The table lists the minimum direct gap, electron affinity and interlayer binding energy of 6 sheets that contain tellurium, calculated with r2SCAN+D3(BJ) in GPAW 26.7.0.

```
crystal                         form  minimum direct gap (eV)  electron affinity (eV)  binding energy of the two layers (J/m²)
HgPbTe2   parallel, Te over a hollow                      0.7                   4.702                                    0.263
Sb2TeSe2     turned 180°, Se over Se                      1.0                   4.575                                    0.182
InTe         turned 180°, Te over Te                      1.6                   3.815                                    0.135
Bi2TeSe2     turned 180°, Se over Se                      1.5                   4.674                                    0.168
Bi2Te2S      turned 180°, Te over Te                      1.2                   4.431                                    0.180
HfTeSe       turned 180°, Se over Hf                      1.0                   4.766                                    0.305
```

Crystals with a larger electron affinity mostly have a higher interlayer binding energy as well, though not without exception. Compare Bi2TeSe2 and Sb2TeSe2: the electron affinity is 4.674 eV for Bi2TeSe2 and 4.575 eV for Sb2TeSe2, yet the interlayer binding energy of Bi2TeSe2, 0.168 J/m², is lower than that of Sb2TeSe2, 0.182 J/m². With 4.702 eV and 4.674 eV, the electron affinity of HgPbTe2 and Bi2TeSe2 is almost equal. Their interlayer binding energy differs clearly, 0.263 J/m² for HgPbTe2 and 0.168 J/m² for Bi2TeSe2. A mean electron affinity of 4.672 eV holds for the 3 crystals that contain selenium, and a mean of 4.316 eV for all others.